Given below are density and mean nearest-neighbour distance of 15 crystals of space group Pm, as calculated with SevenNet-0 using SevenNet. The mean atomic mass column is fixed by composition and is not a result of the calculations.

| crystal | density (g/cm³) | mean atomic mass (u) | mean nearest-neighbour distance (Å) |
|---|---|---|---|
| NiIr3Si4 | 11.19 | 93.5 | 2.4022 |
| Si4GeSnN8 | 4.15 | 29.7 | 1.7720 |
| LiNbBi2O6 | 5.99 | 61.4 | 2.0425 |
| InAg7AuSn | 10.10 | 118.6 | 2.9065 |
| SiGeSn2O8 | 6.03 | 38.8 | 1.9181 |
| Co3NiC2 | 7.75 | 43.3 | 1.8901 |
| ZnBe3SO3 | 3.53 | 21.6 | 1.7235 |
| Ti2PdRuGe4 | 7.60 | 74.2 | 2.5799 |
| Zn7HgTe8 | 5.74 | 104.9 | 2.6853 |
| Si2Ge3Sn2C | 4.94 | 65.4 | 2.2468 |
| NiPt7Si6Ge2 | 11.72 | 108.6 | 2.4289 |
| V4CoNiPt2 | 11.17 | 88.9 | 2.5122 |
| Zr3PtSi4 | 6.94 | 72.6 | 2.5712 |
| YAl4Ga4InN10 | 6.06 | 36.5 | 2.1007 |
| Hf2V2Si3Ge | 8.24 | 77.0 | 2.5035 |

A tendency is seen: as the mean atomic mass rises, the density mostly rises with it. Compare Zn7HgTe8 (mean atomic mass 104.9 u, density 5.74 g/cm³) with Co3NiC2 (mean atomic mass 43.3 u, density 7.75 g/cm³). Zn7HgTe8 has the higher mean atomic mass, yet the lower density. Zn7HgTe8 has the heavier atoms but is still less dense than Co3NiC2. Its atoms take up more room (30.36 Å³ against 9.27 Å³ per atom), and density is mean atomic mass over volume per atom. That explains the difference. The tendency is also broken by Si2Ge3Sn2C and YAl4Ga4InN10. The mean atomic mass of Si2Ge3Sn2C is higher than that of YAl4Ga4InN10 (65.4 u compared with 36.5 u), yet Si2Ge3Sn2C shows a lower density (4.94 g/cm³ compared with 6.06 g/cm³). Although the atoms of Si2Ge3Sn2C are heavier than those of YAl4Ga4InN10, Si2Ge3Sn2C is the less dense. The reason is the volume per atom: 21.99 Å³ against 10.01 Å³. Density being mass over volume per atom, the larger volume outweighs the heavier atoms. The density ranges from 3.53 g/cm³ for ZnBe3SO3 to 11.72 g/cm³ for NiPt7Si6Ge2.